This data set lists the bulk modulus and formation energy of 8 crystals that contain copper, all calculated with PET-MAD-S 1.6 in UPET 0.3.1. Calculations of this kind do not show whether all of these crystals can actually be made, and some of them exist only on paper.

| crystal | structure | bulk modulus (GPa) | formation energy (eV/atom) |
|---|---|---|---|
| TiCu4W3 | I4mm | 178 | 0.22 |
| Cu4AgSn | F-43m | 113 | 0.04 |
| Al5Cu | P2/m | 94 | -0.04 |
| MgCu3Se2S2 | P3m1 | 74 | -0.54 |
| ZnCuSn | Fmmm | 66 | 0.07 |
| La4Cu2AgHgSb8 | I-42m | 61 | -0.78 |
| In4Cu | Ccce | 40 | -0.02 |
| Na2CuAgI4 | P-42m | 20 | -0.92 |

Among the crystals listed, the highest bulk modulus belongs to TiCu4W3 (178 GPa) and the lowest bulk modulus to Na2CuAgI4 (20 GPa). In general, the formation energy follows the bulk modulus: where the bulk modulus is higher, the formation energy is usually higher too. An example that runs the other way is Al5Cu, whose bulk modulus of 94 GPa is higher than the 66 GPa of ZnCuSn, while its formation energy, -0.04 eV/atom, is lower than the 0.07 eV/atom found for ZnCuSn. Another case of this kind involves MgCu3Se2S2 and In4Cu. With 74 GPa, the bulk modulus of MgCu3Se2S2 is higher than the 40 GPa found for In4Cu, and yet the formation energy of MgCu3Se2S2 (-0.54 eV/atom) is lower than that of In4Cu (-0.02 eV/atom).